For 8 crystals of space group P-6m2 that contain carbon, the lattice parameter a and density were calculated with rev-vdW-DF2 using CP2K 2026.2. The results are given below. The mean atomic mass in the table is taken from the chemical formula, not from the calculations.

| crystal | a (Å) | density (g/cm³) | mean atomic mass (u) |
|---|---|---|---|
| ZrWC2 | 3.0552 | 10.6 | 74.8 |
| TiNbAlC | 3.0716 | 5.3 | 44.9 |
| GeSiC2 | 3.1705 | 3.4 | 31.2 |
| TiSiC2 | 3.3155 | 3.6 | 25.0 |
| SiSnC2 | 3.3833 | 4.0 | 42.7 |
| SiPbC2 | 3.4528 | 5.7 | 64.8 |
| HfSiC2 | 3.4794 | 7.4 | 57.6 |
| SiGe2C | 3.7160 | 3.5 | 46.3 |

Sorting by the density does not bring the lattice parameter a into any recognizable order. At 3.7160 Å, the lattice parameter a of SiGe2C is the largest in the set. That of ZrWC2, 3.0552 Å, is the smallest.